Table of volume per atom and density of states near the Fermi level for crystals of space group P4/nmm

The table below lists the volume per atom and density of states near the Fermi level of 11 crystals of space group P4/nmm, as I calculated them with LDA in VASP.

| crystal | volume per atom (Å³) | DOS within 0.2 eV of the Fermi level (states/eV per atom) |
|---|---|---|
| LiNiBC | 10.4 | 0.6 |
| TiVN | 10.5 | 0.5 |
| YNiBC | 11.5 | 0.2 |
| TiTaN | 12.0 | 0.9 |
| LiFeP | 12.6 | 0.5 |
| TaNbN | 12.7 | 0.6 |
| ZrCuGe2 | 15.8 | 0.4 |
| SnO | 16.5 | 0.1 |
| ZrPtGe2 | 16.7 | 0.5 |
| NdZnSbO | 19.1 | 2.6 |
| NaSiSn | 25.4 | 0.3 |

The density of states near the Fermi level of NdZnSbO, 2.6 states/eV per atom, is the highest in the table, and that of SnO, 0.1 states/eV per atom, is the lowest. In these data the volume per atom shows no clear dependence on the density of states near the Fermi level.